Crystals of three elements and their calculated band gap and median optical transition energy

For 7 crystals of three elements, I computed the band gap and median optical transition energy with VASP 6.6.1 at the HSE06+D3 level, and the results are collected in the following table.

| crystal | band gap (eV) | median optical transition energy (eV) |
|---|---|---|
| Zr2PtS6 (P-31m) | 2.072 | 4.92 |
| AuCN (P6mm) | 2.448 | 7.16 |
| CuCN (P6mm) | 2.959 | 7.71 |
| AgCN (P6mm) | 3.357 | 8.73 |
| ScNbF8 (Amm2) | 6.318 | 12.25 |
| NbInF8 (Amm2) | 6.042 | 12.72 |
| NbAlF8 (Amm2) | 6.459 | 13.49 |

The median optical transition energy is highest for NbAlF8 and lowest for Zr2PtS6, with values of 13.49 eV and 4.92 eV. A larger band gap usually goes together with a higher median optical transition energy in this table. Compared with NbInF8, ScNbF8 has a larger band gap, 6.318 eV against 6.042 eV. Its median optical transition energy, however, is lower: 12.25 eV for ScNbF8 and 12.72 eV for NbInF8.